## Calculated band gap and minimum optical phonon frequency of crystals of space group I-4m2

These are calculated values, not measured ones: band gap and minimum optical phonon frequency for 8 crystals of space group I-4m2, computed with optB88-vdW using SIESTA.

| crystal | band gap (eV) | min. optical phonon at Γ (cm⁻¹) |
|---|---|---|
| Mg3Se2S | 2.832 | 73.70 |
| Mg5TeSe2S2 | 1.974 | 48.66 |
| Al3Sb2As | 0.965 | 64.58 |
| Cd3Se2S | 0.643 | 37.63 |
| Al3BiSb2 | 0.624 | 47.95 |
| SnPb | 0.000 | 28.03 |
| GaSn | 0.000 | 34.16 |
| ZnSn | 0.000 | -46.10 |

Averaged over the 3 entries that contain sulfur, the band gap is 1.816 eV. The remaining crystals average 0.318 eV. There is a tendency for the minimum optical phonon frequency to be higher where the band gap is larger. Mg5TeSe2S2 and Al3Sb2As go against this: the band gap of Mg5TeSe2S2 is larger (1.974 eV against 0.965 eV), yet its minimum optical phonon frequency is lower (48.66 cm⁻¹ against 64.58 cm⁻¹). The table lists imaginary phonon frequencies as negative numbers. If one appears, the structure in this form is not stable.